A table of Fermi velocities for crystals of the CdI2 type

We calculated the Fermi velocities of 11 crystals of the CdI2 type with LDA, using Quantum ESPRESSO. The table shows the results. Before these calculations, the structures were relaxed with a different method, rev-vdW-DF2. The column for mean atomic mass follows from the formula of each crystal and does not depend on the calculations.

| crystal | mean atomic mass (u) | mean Fermi velocity (×10⁵ m/s) |
|---|---|---|
| TaSe2 | 113 | 5.32 |
| CoTe2 | 105 | 5.48 |
| WS2 | 83 | 4.44 |
| VS2 | 38 | 3.24 |
| FeTe2 | 104 | 2.47 |
| GeSe2 | 77 | 3.39 |
| CrS2 | 39 | 2.42 |
| FeCl2 | 42 | 1.39 |
| PdTe2 | 121 | 6.87 |
| TiTe2 | 101 | 4.29 |
| PtTe2 | 150 | 5.74 |

Among these crystals, the Fermi velocity is highest for PdTe2 (6.87 ×10⁵ m/s) and lowest for FeCl2 (1.39 ×10⁵ m/s). The Fermi velocity and the mean atomic mass tend to rise together: a higher Fermi velocity usually goes with a higher mean atomic mass.

WS2 goes against this tendency: its Fermi velocity is higher than that of FeTe2 (4.44 ×10⁵ m/s against 2.47 ×10⁵ m/s), yet its mean atomic mass is lower (83 u against 104 u). For the 5 crystals that contain tellurium, the mean Fermi velocity comes to 4.97 ×10⁵ m/s. The remaining crystals have a mean of 3.37 ×10⁵ m/s.